**Mean nearest-neighbour distance, density and minimum optical phonon frequency of crystals that contain silicon**

The table below lists the mean nearest-neighbour distance, density and minimum optical phonon frequency of 11 crystals that contain silicon, calculated with PET-OMAD-S in UPET. No calculation is involved in the mean atomic mass, which is fixed by the chemical formula.

```
crystal    structure  mean nearest-neighbour distance (Å)  density (g/cm³)  min. optical phonon at Γ (cm⁻¹)  mean atomic mass (u)
LaOs2Si2      I4/mmm                                2.560            10.88                            102.5                   115
HfSiGeC         P3m1                                2.090             6.82                            107.2                    73
TiVSi2Ge2       F222                                2.532             5.94                            130.1                    50
ZrSiN2        P4/mmm                                2.219             5.53                           −352.4                    37
Si3Ge3Sn2         Pm                                2.447             4.59                             32.7                    67
HfSi7C8         P3m1                                1.905             4.45                            −88.5                    29
Si5Ge5Sn2         Cm                                2.441             4.41                             40.1                    62
SiC2           P-3m1                                1.627             3.19                            186.7                    17
Al3Si6N11       P4bm                                1.757             3.08                           −221.1                    20
Si3P4          I-43d                                2.261             2.74                            101.7                    30
Si5C            P3m1                                2.122             2.56                             94.1                    25
```

The crystals SiC2 and ZrSiN2 mark the two ends of the range in minimum optical phonon frequency, with 186.7 cm⁻¹ and −352.4 cm⁻¹, respectively. No clear relation between minimum optical phonon frequency and density can be seen in this table. The crystals LaOs2Si2 and Si3P4 have nearly the same minimum optical phonon frequency (102.5 cm⁻¹ and 101.7 cm⁻¹) but clearly different values of density (10.88 g/cm³ and 2.74 g/cm³). It should be understood that the negative values in the phonon table stand for imaginary frequencies, and that these indicate an instability of the structure in this form.